Surface energy and density of states near the Fermi level for a set of films that contain tungsten

The surface energy and density of states near the Fermi level of 9 films that contain tungsten are given in the table below. None of these values is measured: each was calculated with PBE in Quantum ESPRESSO.

```json
[
  {"crystal": "TiW(010)", "crystal structure": "Cmmm", "film": "11.4 Å", "surface energy (J/m²)": 2.41, "DOS within 0.2 eV of the Fermi level (states/eV per atom)": 1.4},
  {"crystal": "TiTaW2(010)", "crystal structure": "Cmm2", "film": "6.9 Å", "surface energy (J/m²)": 2.67, "DOS within 0.2 eV of the Fermi level (states/eV per atom)": 1.3},
  {"crystal": "Ta2WMoSi8(010)", "crystal structure": "Cmm2", "film": "4.0 Å", "surface energy (J/m²)": 2.14, "DOS within 0.2 eV of the Fermi level (states/eV per atom)": 1.0},
  {"crystal": "NbW(010)", "crystal structure": "Cmmm", "film": "15.9 Å", "surface energy (J/m²)": 2.68, "DOS within 0.2 eV of the Fermi level (states/eV per atom)": 0.8},
  {"crystal": "CoPtW2P2(100)", "crystal structure": "Pmn2_1", "film": "7.9 Å", "surface energy (J/m²)": 1.85, "DOS within 0.2 eV of the Fermi level (states/eV per atom)": 0.8},
  {"crystal": "ZrWTe8(100)", "crystal structure": "P422", "film": "6.6 Å", "surface energy (J/m²)": 0.15, "DOS within 0.2 eV of the Fermi level (states/eV per atom)": 0.7},
  {"crystal": "HfWO4(010)", "crystal structure": "Cmmm", "film": "3.5 Å", "surface energy (J/m²)": 1.05, "DOS within 0.2 eV of the Fermi level (states/eV per atom)": 0.5},
  {"crystal": "WSiC2(11-20)", "crystal structure": "R3m", "film": "4.7 Å", "surface energy (J/m²)": 1.91, "DOS within 0.2 eV of the Fermi level (states/eV per atom)": 0.5},
  {"crystal": "WO2(100)", "crystal structure": "rutile", "film": "12.5 Å", "surface energy (J/m²)": 1.49, "DOS within 0.2 eV of the Fermi level (states/eV per atom)": 0.3}
]
```

Crystals whose density of states near the Fermi level is higher mostly turn out to have a higher surface energy as well. One exception concerns TiW(010) and NbW(010). The density of states near the Fermi level is higher for TiW(010) (1.4 states/eV per atom) than for NbW(010) (0.8 states/eV per atom), while the surface energy of TiW(010), at 2.41 J/m², is lower than that of NbW(010), at 2.68 J/m². Likewise, ZrWTe8(100) has a higher density of states near the Fermi level than WO2(100) (0.7 states/eV per atom and 0.3 states/eV per atom respectively), but the surface energy of ZrWTe8(100) is lower, with 0.15 J/m² against 1.49 J/m². Looking at the surface energy, the two ends of the range are NbW(010) at 2.68 J/m² and ZrWTe8(100) at 0.15 J/m².